## Table of defect formation energy and maximum shift of a host atom for point defects in crystals that contain antimony

For 10 point defects in crystals that contain antimony, the defect formation energy and maximum shift of a host atom were calculated with PET-MAD-S 1.6 using UPET. The values are given below.

| crystal | crystal structure | defect | defect formation energy (eV) | max. shift of a host atom (Å) |
|---|---|---|---|---|
| GaInSbAs | Pm | As vacancy (next to 3 Ga and 1 In), cell of 31 atoms | 2.6 | 1.16 |
| Al2BiSb | P-4m2 | Bi vacancy, cell of 31 atoms | 3.2 | 0.80 |
| Al5In2Sb6As | Cm | In vacancy (site 2 of 2), cell of 27 atoms | 2.7 | 0.42 |
| Al2InSb3 | I-4m2 | Al vacancy, cell of 29 atoms | 2.8 | 0.29 |
| In2SbAs | P-4m2 | Sb-on-As antisite, cell of 32 atoms | 0.3 | 0.14 |
| Ga6InSb5As2 | R3m | Sb-on-As antisite (next to 1 Ga and 3 In), cell of 42 atoms | 0.5 | 0.14 |
| PtSb2 | Pa-3 | Pt vacancy, cell of 23 atoms | 1.7 | 0.13 |
| Al4Ga4Sb5As3 | Cm | As-on-Al antisite (site 1 of 4), cell of 32 atoms | 1.7 | 0.11 |
| BiSbTe2Se | – | Se-on-Te antisite (site 1 of 4), sheet, cell of 20 atoms | -0.1 | 0.09 |
| Cu8Sb3As | P4mm | Cu vacancy (site 3 of 6), cell of 23 atoms | 0.1 | 0.07 |

Maximum shift of a host atom and defect formation energy follow each other loosely: the crystals with a larger maximum shift of a host atom are mostly those with a higher defect formation energy. An exception is found for the Sb-on-As antisite in In2SbAs and the As-on-Al antisite in Al4Ga4Sb5As3: the Sb-on-As antisite in In2SbAs has the larger maximum shift of a host atom of the two (0.14 Å against 0.11 Å), yet its defect formation energy is lower (0.3 eV against 1.7 eV). Likewise, for the As vacancy in GaInSbAs and the Al vacancy in Al2InSb3 the maximum shift of a host atom is larger for the As vacancy in GaInSbAs (1.16 Å against 0.29 Å), while the defect formation energy of the As vacancy in GaInSbAs is lower (2.6 eV against 2.8 eV). In terms of maximum shift of a host atom, the As vacancy in GaInSbAs comes out on top with 1.16 Å, and the Cu vacancy in Cu8Sb3As at the bottom with 0.07 Å. The defects are neutral, and their energies refer to atoms exchanged with the pure elements.